Numerical experiment: shear modulus, band gap and density of states near the Fermi level of crystals of two elements

For each of 20 crystals of two elements, the shear modulus, band gap and density of states near the Fermi level were calculated with rVV10 in the unnamed code and entered in the table below.

<table>
<tr><th>crystal</th><th>shear modulus (GPa)</th><th>band gap (eV)</th><th>DOS within 0.2 eV of the Fermi level (states/eV per atom)</th></tr>
<tr><td>ZnAu (CsCl type)</td><td>16</td><td>0.0</td><td>0.24</td></tr>
<tr><td>SnS (NiAs type)</td><td>22</td><td>0.0</td><td>0.11</td></tr>
<tr><td>CdTe (rock salt)</td><td>19</td><td>0.0</td><td>0.48</td></tr>
<tr><td>ThS (rock salt)</td><td>33</td><td>0.0</td><td>0.67</td></tr>
<tr><td>NbS2 (P6_3/mmc)</td><td>20</td><td>0.0</td><td>0.96</td></tr>
<tr><td>TaSe2 (CdI2 type)</td><td>27</td><td>0.0</td><td>0.56</td></tr>
<tr><td>ThC (rock salt)</td><td>73</td><td>0.0</td><td>0.46</td></tr>
<tr><td>CuI2 (P4_2/nmc)</td><td>7</td><td>0.0</td><td>1.10</td></tr>
<tr><td>MoSe3 (Cmcm)</td><td>21</td><td>0.0</td><td>0.58</td></tr>
<tr><td>GeSe (NiAs type)</td><td>30</td><td>0.0</td><td>0.11</td></tr>
<tr><td>NbTe2 (P6_3/mmc)</td><td>17</td><td>0.0</td><td>1.08</td></tr>
<tr><td>Ta5Te2 (I4/mmm)</td><td>29</td><td>0.0</td><td>0.68</td></tr>
<tr><td>LiAu (CsCl type)</td><td>13</td><td>0.0</td><td>0.23</td></tr>
<tr><td>NiSe2 (P6_3mc)</td><td>17</td><td>0.0</td><td>0.49</td></tr>
<tr><td>NbSe2 (P6_3/mmc)</td><td>19</td><td>0.0</td><td>1.01</td></tr>
<tr><td>VTe2 (P6_3/mmc)</td><td>19</td><td>0.0</td><td>0.33</td></tr>
<tr><td>YI (P-3m1)</td><td>11</td><td>0.0</td><td>1.45</td></tr>
<tr><td>ThN (rock salt)</td><td>87</td><td>0.0</td><td>0.51</td></tr>
<tr><td>NiS2 (P6_3mc)</td><td>23</td><td>0.0</td><td>0.39</td></tr>
<tr><td>MnAu (CsCl type)</td><td>32</td><td>0.0</td><td>0.63</td></tr>
</table>

The highest shear modulus belongs to ThN (87 GPa) and the lowest to CuI2 (7 GPa). As far as this table goes, the shear modulus does not follow the density of states near the Fermi level in any clear way. Down the group the shear modulus falls at each step: NbS2 20 GPa, NbSe2 19 GPa, NbTe2 17 GPa. Dividing the table by whether the crystals contain thorium gives a mean shear modulus of 64 GPa for the 3 that do and 20 GPa for those that do not.